The table below lists the minimum direct gap and volume per atom of 10 crystals of space group Pmn2_1. All values were calculated with LDA in CP2K 2026.2.

\begin{tabular}{lrr}
\hline
crystal & minimum direct gap (eV) & volume per atom (Å³) \\
\hline
Al3AsP2 & 1.214 & 20.744 \\
SnSiO4 & 2.307 & 9.617 \\
ScBN2 & 0.685 & 8.412 \\
Ga2AsP & 1.016 & 20.911 \\
HgSO4 & 1.930 & 12.312 \\
Sn2SeS & 0.760 & 24.384 \\
Sb4Se3S3 & 0.831 & 24.677 \\
GaHO2 & 3.614 & 7.645 \\
GaAlSb2 & 0.476 & 28.069 \\
AlBN2 & 4.738 & 7.790 \\
\hline
\end{tabular}

Crystals with a larger volume per atom tend to have a smaller minimum direct gap. The tendency does not hold for Al3AsP2 compared with ScBN2. With 20.744 Å³ its volume per atom is larger than the 8.412 Å³ of ScBN2, while its minimum direct gap of 1.214 eV is larger than 0.685 eV. The largest volume per atom in this set belongs to GaAlSb2 (28.069 Å³) and the smallest to GaHO2 (7.645 Å³).